For 7 oxygen vacancies in crystals that contain oxygen, the maximum shift of a host atom and outward shift of the neighbours come from calculations with PBE in Quantum ESPRESSO. The table collects them.

```
crystal    crystal structure                                               defect  max. shift of a host atom (Å)  mean outward shift of neighbours (Å)
In2Si2O7                C2/m            O vacancy (site 1 of 3), cell of 32 atoms                          0.596                                 0.058
Ba2ZrHfO6             P4/mmm  O vacancy (next to 1 Hf and 1 Zr), cell of 29 atoms                          0.080                                 0.032
ZrO2                  P2_1/c            O vacancy (3-fold site), cell of 23 atoms                          0.090                                 0.000
KLaTi2O6                Amm2            O vacancy (site 3 of 3), cell of 29 atoms                          0.218                                 0.036
Re2MoO9                 Cmmm            O vacancy (site 3 of 4), cell of 23 atoms                          0.101                                 0.101
BaTiO3                  Amm2           O vacancy (next to 1 Ti), cell of 29 atoms                          0.335                                 0.326
ZnGa2O4               spinel                          O vacancy, cell of 27 atoms                          0.341                                -0.091
```

Across these crystals, the maximum shift of a host atom says little about the outward shift of the neighbours.